The density and formation energy given below for 13 crystals that contain tin were obtained from SCAN calculations performed with VASP.

```
crystal,structure,density (g/cm³),formation energy (eV/atom)
Si3Ge2SnC2,Pmm2,4.66,0.300
Sr2TiSnO6,P4/mmm,5.74,-3.013
Si5Sn3,Cm,4.12,0.243
Sn3N4,I-43d,6.57,0.251
La2MgAu2Sn,P3m1,8.66,-0.904
Ti2SnPbO6,P4/mmm,7.16,-2.505
HfGe2SnO8,Cmmm,7.31,-2.315
Ca2TiSnO6,P4/mmm,4.65,-2.912
GeSn2Te2Se,P-3m1,6.30,-0.200
SnSiO4,Pmmm,5.82,-2.192
LuAuSn,half-Heusler,11.65,-1.065
CaMgSnPBr3,Pmmm,3.91,-1.239
SrCaSn2O6,Fm-3m,5.82,-2.451
```

The density and the formation energy do not appear to be correlated in any obvious way for these crystals. The formation energy ranges from -3.013 eV/atom for Sr2TiSnO6 to 0.300 eV/atom for Si3Ge2SnC2. Averaged over the 6 crystals that contain oxygen, the formation energy is -2.565 eV/atom. For the other crystals the average is -0.373 eV/atom. A similar density does not imply a similar formation energy: Si3Ge2SnC2 and Ca2TiSnO6 have a density of 4.66 g/cm³ and 4.65 g/cm³ respectively, whereas their formation energies are 0.300 eV/atom and -2.912 eV/atom.